For 6 crystals of four elements, the table gives mean nearest-neighbour distance, effective hole mass, effective electron mass and minimum direct gap as calculated with LDA+U in VASP 6.6.1.

| crystal | mean nearest-neighbour distance (Å) | hole mass (mₑ) | electron mass (mₑ) | minimum direct gap (eV) |
|---|---|---|---|---|
| Al2CuAsTe2 (I-4m2) | 2.4904 | 0.24 | 0.21 | 1.07 |
| Al2CuAsSe2 (I-4m2) | 2.3944 | 0.30 | 0.16 | 1.07 |
| Cu2WSe2S2 (Fmm2) | 2.2660 | 0.61 | 0.94 | 1.44 |
| ScPb2SbO6 (Amm2) | 2.0648 | 0.59 | 0.51 | 1.16 |
| HfCdMoO6 (P312) | 1.9722 | 1.02 | 1.28 | 2.54 |
| ScVPb2O6 (Amm2) | 1.9530 | 0.49 | 1.64 | 1.99 |

In most cases, the crystals with the larger minimum direct gap also have the larger effective electron mass. Compare HfCdMoO6 with ScVPb2O6: minimum direct gap 2.54 eV against 1.99 eV, effective electron mass 1.28 mₑ against 1.64 mₑ. The minimum direct gap of HfCdMoO6 is larger, and still its effective electron mass is smaller. Averaged over the 3 crystals that contain oxygen, the minimum direct gap is 1.90 eV, against 1.19 eV for the others.

Such calculations leave open whether all of these crystals can be made. Several exist only on paper.